For 13 crystals that contain arsenic, the table gives the minimum direct gaps as calculated in GPAW at the RPBE level. The geometries used here come from earlier relaxations with PBEsol. The mean atomic mass is not a calculated result. It follows directly from the formula.

```
crystal	structure	minimum direct gap (eV)	mean atomic mass (u)
Al3Sb5As4P4	P1	0.258	70
InAuAsCl	R3m	0.303	106
AlIn2As3	P3m1	0.372	80
InAgAsCl	R3m	0.468	83
Al6Sb3As2P	Cm	0.554	59
GaIn4AsP4	Cm	0.609	73
GaAs	zinc blende	0.653	72
Al3In5As4P4	Cm	0.831	67
Ga3As2P	P6_3mc	0.944	65
Li6AsN	P-6m2	1.174	16
Al5As2P3	Imm2	1.385	38
Al3AsP2	C222	1.565	36
BaPb2As2O8	P1	3.745	64
```

There is a tendency for the minimum direct gap to be smaller when the mean atomic mass is higher. InAgAsCl and Al3Sb5As4P4 run counter to this tendency. The mean atomic mass of InAgAsCl (83 u) exceeds that of Al3Sb5As4P4 (70 u), whereas the minimum direct gap of InAgAsCl (0.468 eV) is larger than that of Al3Sb5As4P4 (0.258 eV). Ga3As2P and BaPb2As2O8 have nearly the same mean atomic mass, 65 u and 64 u, but clearly different minimum direct gaps: 0.944 eV and 3.745 eV. Of all entries, BaPb2As2O8 has the largest minimum direct gap (3.745 eV) and Al3Sb5As4P4 the smallest minimum direct gap (0.258 eV).

Keep in mind that such calculations do not show whether a crystal can be made. Some of the crystals listed exist only on paper.